## Calculated minimum direct gaps of crystals that contain sodium

The following table summarises minimum direct gaps for 15 crystals that contain sodium. The values were computed in the unnamed code at the HSEsol level. Relaxation of the structures had been carried out beforehand with PBE. Unlike the other values, the mean atomic mass was not calculated but taken from the formula.

```
crystal        structure  minimum direct gap (eV)  mean atomic mass (u)
K2NaAlAs2           Ibam                    1.848                  46.3
NaBiO2            P2_1/m                    2.777                  66.0
Na12CuAgAu2O8       Amm2                    2.920                  40.4
Na3CuI4             R-3m                    3.231                  80.0
Na3CuBr4           P-43m                    3.385                  56.5
Na3CuI4            P-43m                    3.544                  80.0
Na3CuCl4           P-43m                    3.553                  34.3
Na2Si2O5          P4/mmm                    4.283                  20.2
NaHf2HO5              Cm                    4.333                  51.2
NaZr2HO5              Cm                    4.627                  31.8
Na4LiBr5          I4/mmm                    5.119                  49.8
NaNO3               R-3c                    5.261                  17.0
NaCaAsO4            Pnma                    5.368                  28.9
NaNbO3               R-3                    5.580                  32.8
Na4LiF5           I4/mmm                    8.141                  19.4
```

At the ends of the range of the minimum direct gap stand Na4LiF5 (8.141 eV) and K2NaAlAs2 (1.848 eV). The mean atomic mass and the minimum direct gap tend to move in opposite directions, a higher mean atomic mass usually being accompanied by a smaller minimum direct gap. The tendency does not hold for Na3CuI4 (P-43m) compared with K2NaAlAs2. With mean atomic mass values of 80.0 u and 46.3 u, their minimum direct gaps are 3.544 eV and 1.848 eV, so the minimum direct gap of Na3CuI4 (P-43m) is larger. Steps down the group do not change the minimum direct gap monotonically, as the series Na3CuCl4 3.553 eV, Na3CuBr4 3.385 eV, Na3CuI4 (P-43m) 3.544 eV shows. If the table is divided, the 5 crystals that contain copper give a mean minimum direct gap of 3.327 eV, and the others give 4.734 eV.